## Calculated volume per atom and density for crystals of space group P-4m2

Values of volume per atom and density for 12 crystals of space group P-4m2 are given below. They were computed with VASP using PBEsol. Unlike the other columns, mean atomic mass does not come from the calculations but from the formula.

```
crystal   volume per atom (Å³)  mean atomic mass (u)  density (g/cm³)
Sr2PbSe3                 28.29                103.23              6.1
MgGeSb2                  31.24                 85.11              4.5
BeGeSb2                  25.09                 81.29              5.4
SiGe2Sn                  24.61                 73.01              4.9
GaCuSe2                  21.54                 72.80              5.6
ZnSn2N2                  17.29                 66.16              6.4
Zn2SeS                   20.79                 60.45              4.8
HfSnO4                   11.17                 60.20              8.9
ZnSnN2                   13.38                 53.03              6.6
MgAs2C                   18.39                 46.54              4.2
HfSiO4                    9.84                 45.10              7.6
BeAs2C                   14.42                 42.72              4.9
```

Volume per atom ranges from 9.84 Å³ for HfSiO4 to 31.24 Å³ for MgGeSb2. A larger volume per atom mostly goes with a higher mean atomic mass. One exception: volume per atom is 18.39 Å³ for MgAs2C and 11.17 Å³ for HfSnO4, while mean atomic mass is 46.54 u for MgAs2C and 60.20 u for HfSnO4, so the mean atomic mass of MgAs2C is lower despite its larger volume per atom. For the 3 entries that contain germanium, the mean volume per atom is 26.98 Å³. It is 17.23 Å³ for all other entries.